Listed below are the distance to the site's neighbours and substitution energy of 6 selenium-doped crystals that contain nitrogen, as calculated with SevenNet-0+D3(BJ) in SevenNet.

| crystal | crystal structure | defect | mean distance to neighbours (Å) | substitution energy (eV) |
|---|---|---|---|---|
| Al2B2AsPN2 | P-6m2 | Se-doped, cell of 32 atoms | 1.9362 | 0.6 |
| AlN | zinc blende | Se-doped, cell of 54 atoms | 2.2661 | 4.0 |
| GaAlN2 | P3m1 | Se-doped, cell of 48 atoms | 2.2839 | 4.4 |
| AlGa3P2N2 | P3m1 | Se-doped, cell of 32 atoms | 2.5004 | -0.1 |
| GaN | zinc blende | Se-doped, cell of 32 atoms | 2.3691 | 2.8 |
| BN | – | Se-doped, sheet, cell of 32 atoms | 2.0387 | 3.9 |

Values of the distance to the site's neighbours range from 1.9362 Å for Se-doped Al2B2AsPN2 to 2.5004 Å for Se-doped AlGa3P2N2. When the crystals are compared by distance to the site's neighbours, no consistent pattern in the substitution energy emerges. The defects are treated as neutral, and their energies refer to atoms exchanged with the pure elements.